## Calculated band gaps of crystals of space group P-43m

We calculate the band gaps of 9 crystals of space group P-43m with HSE06 in PySCF, and the table below gives the results. The crystal structures come from an earlier relaxation with PBEsol. The column of mean atomic masses needs no calculation, since the formula fixes it.

```
crystal,band gap (eV),mean atomic mass (u)
VCu3Se4,1.850,69.68
Ga4SbAs3,0.684,78.18
Al4SbAs3,1.402,56.81
B4SbAs3,1.690,48.72
In4SbAs3,0.000,100.73
CdHg3S4,0.569,105.30
Cd4TeS3,1.440,84.18
Hg4Te3S,0.000,152.15
Al3InAs4,2.124,61.93
```

The series B4SbAs3 1.690 eV, Al4SbAs3 1.402 eV, Ga4SbAs3 0.684 eV, In4SbAs3 0.000 eV replaces one element by the next one down the group, and each step lowers the band gap. As a tendency, the table pairs a larger band gap with a lower mean atomic mass. VCu3Se4 and Al4SbAs3 go against this tendency: VCu3Se4 has the larger band gap (1.850 eV against 1.402 eV), yet its mean atomic mass is higher, 69.68 u against 56.81 u.